We compute the volume per atom, density and band gap of 13 crystals that contain tellurium with r2SCAN, using VASP 6.6.1, and collect the results in the table.

| crystal | volume per atom (Å³) | density (g/cm³) | band gap (eV) |
|---|---|---|---|
| HgPb2Te2Se (I4/mmm) | 32.273 | 8.14 | 0.000 |
| Cd3TeS2 (C2/m) | 23.076 | 6.34 | 0.000 |
| Zn3Hg2TeS4 (R3m) | 23.628 | 6.00 | 0.000 |
| PtGe2Te3 (Immm) | 24.079 | 8.31 | 0.000 |
| SnPb2Te2Se (P-3m1) | 32.175 | 7.46 | 0.552 |
| MgAg2SnTe4 (I-4) | 33.584 | 5.37 | 0.626 |
| ZnCdTeSe (Pmm2) | 28.646 | 5.57 | 1.012 |
| RbTe (Pbam) | 40.345 | 4.38 | 1.138 |
| Cd2TeS (I-42d) | 29.964 | 5.33 | 1.174 |
| K4PbTeC (R3m) | 42.900 | 2.78 | 1.228 |
| Zn4TeSe2S (P1) | 23.288 | 5.16 | 1.350 |
| Zn2TeS (P-4m2) | 23.850 | 5.05 | 1.420 |
| Mg7Te5SeS (Cm) | 30.682 | 3.55 | 2.712 |

The density ranges from 2.78 g/cm³ for K4PbTeC to 8.31 g/cm³ for PtGe2Te3. A higher density tends to go with a smaller band gap in this set. An exception is SnPb2Te2Se, whose density of 7.46 g/cm³ is higher than that of Zn3Hg2TeS4 (6.00 g/cm³), while its band gap, 0.552 eV, is larger than that of Zn3Hg2TeS4, 0.000 eV. A similar exception appears for Zn4TeSe2S and RbTe: the density of Zn4TeSe2S is higher than that of RbTe (5.16 g/cm³ against 4.38 g/cm³), but the band gap of Zn4TeSe2S is larger (1.350 eV against 1.138 eV).